The following entries cover 7 films that contain nitrogen. Their ionisation energy and band gap are calculated values, obtained with r2SCAN+D3(BJ) in VASP. The calculations start from structures relaxed beforehand with PBEsol.

```
crystal	crystal structure	film	ionisation energy (eV)	band gap (eV)
InN(110)	zinc blende	5.3 Å	5.315	0.800
CdCN2(110)	I-42d	10.3 Å	6.143	2.545
In3As2N(11-20)	P3m1	6.0 Å	5.078	0.593
AlN(10-10)	wurtzite	5.4 Å	5.921	3.031
NaN3(100)	C2/m	17.7 Å	5.743	4.498
NaSnN(11-20)	P6_3mc	10.0 Å	3.580	0.871
Ca2HN(10-10)	P-3m1	15.0 Å	1.982	0.719
```

At one end of the range stands NaN3(100), with a band gap of 4.498 eV. At the other stands In3As2N(11-20), with 0.593 eV. There is a general tendency for the ionisation energy to be higher in crystals with a larger band gap. Compared with CdCN2(110), NaN3(100) has the larger band gap (4.498 eV against 2.545 eV) and yet the lower ionisation energy (5.743 eV against 6.143 eV).